### Table of mean nearest-neighbour distance and density of states near the Fermi level for films that contain cobalt

For 11 films that contain cobalt I calculated the mean nearest-neighbour distance and density of states near the Fermi level with PBEsol, running the calculations in the unnamed plane-wave code. The results are in the table that follows.

| crystal | crystal structure | film | mean nearest-neighbour distance (Å) | DOS within 0.2 eV of the Fermi level (states/eV per atom) |
|---|---|---|---|---|
| CoSi2(110) | fluorite | 3.8 Å | 2.2641 | 0.624 |
| CoPtSi2(010) | Pmc2_1 | 11.8 Å | 2.2780 | 0.308 |
| CaZrCo4Si4(010) | C2/m | 5.7 Å | 2.3396 | 0.784 |
| VCo6Ge6(10-11) | P6/mmm | 11.2 Å | 2.3670 | 0.798 |
| Co2Ni2Pt(11-20) | R3m | 6.4 Å | 2.3757 | 1.386 |
| TiAlCo4Cu2(001) | – | 8 Å, Ti at the surface | 2.3877 | 1.083 |
| ZrTiCoSi2(100) | I-4m2 | 3.8 Å | 2.4104 | 0.954 |
| Al2CoRu(110) | P4/mmm | 4.1 Å | 2.4266 | 1.462 |
| CoRh(100) | – | 8 Å, Co at the surface | 2.4689 | 1.447 |
| Co2Ni2CuPt(001) | – | 10 Å, Cu at the surface | 2.4799 | 1.131 |
| CoPt3(111) | Cu3Au type | 6.6 Å | 2.6603 | 1.528 |

The density of states near the Fermi level ranges from 0.308 states/eV per atom for CoPtSi2(010) to 1.528 states/eV per atom for CoPt3(111). A higher density of states near the Fermi level usually goes with a larger mean nearest-neighbour distance here. The tendency does not hold for Co2Ni2Pt(11-20) and ZrTiCoSi2(100). The density of states near the Fermi level of Co2Ni2Pt(11-20) is 1.386 states/eV per atom and that of ZrTiCoSi2(100) is 0.954 states/eV per atom, but the mean nearest-neighbour distance of Co2Ni2Pt(11-20), 2.3757 Å, is smaller than the 2.4104 Å of ZrTiCoSi2(100). A further exception is Al2CoRu(110). Its density of states near the Fermi level is higher than that of Co2Ni2CuPt(001) (1.462 states/eV per atom against 1.131 states/eV per atom), yet its mean nearest-neighbour distance is smaller (2.4266 Å against 2.4799 Å). Of the crystals in the table, 4 contain silicon. Their mean density of states near the Fermi level is 0.667 states/eV per atom, while the others average 1.262 states/eV per atom.